Crystals that contain oxygen: band gap and volume per atom

This data set lists the band gap and volume per atom of 12 crystals that contain oxygen, all calculated with vdW-DF3-opt2 in Quantum ESPRESSO.

```
crystal             band gap (eV)  volume per atom (Å³)
ScAlO3 (R3c)                  4.7                   9.9
HfO2 (P2_1/c)                 4.0                  11.5
SrTiO3 (I4/mcm)               2.0                  11.9
SrGe2PbO6 (Fm-3m)             0.0                  11.3
Ba6AlGaO10 (I-42m)            0.0                  17.1
Sr2TiSnO6 (I4/m)              3.0                  12.7
IrO2 (rutile)                 0.0                  10.8
NbO2 (fluorite)               0.0                  10.3
SrCu2O2 (I4_1/amd)            1.8                  14.5
Al2W2S5O3 (Imm2)              0.0                  15.2
Cu2O (P4_32_12)               0.0                  12.6
Co2CuPtO4 (P2/m)              0.0                  10.1
```

Ba6AlGaO10 has the largest volume per atom in this set, 17.1 Å³, while ScAlO3 has the smallest, 9.9 Å³. The band gap does not follow the volume per atom in any clear way here. If the table is split into the 3 crystals that contain aluminium and the rest, the mean volume per atom is 14.1 Å³ for the first group and 11.7 Å³ for the second. Some of these crystals exist only on paper, and calculations of this kind do not show which of them can be made.